Computed minimum direct gaps for crystals of space group R3m

This table holds calculated minimum direct gaps for 9 crystals of space group R3m, obtained with G0W0@PBEsol in VASP. The geometries used here came from an earlier relaxation with PBE. Unlike the other columns, the mean atomic mass was fixed by the formula alone.

| crystal | mean atomic mass (u) | minimum direct gap (eV) |
|---|---|---|
| TiSnPb2O6 | 68 | 3.73 |
| AlInP2 | 51 | 2.10 |
| KBrO3 | 33 | 6.60 |
| Al2O3 | 20 | 6.38 |
| InAlN2 | 42 | 1.58 |
| AlBiO3 | 57 | 3.94 |
| ScBiO3 | 60 | 4.46 |
| Si3Ge | 39 | 1.63 |
| Si3Sn | 51 | 0.76 |

- KBrO3 had the largest minimum direct gap, 6.60 eV, and Si3Sn the smallest, 0.76 eV.
- The values showed no evident connection between mean atomic mass and minimum direct gap.
- The mean minimum direct gap was 5.02 eV for the 5 crystals that contain oxygen, against 1.52 eV for the rest.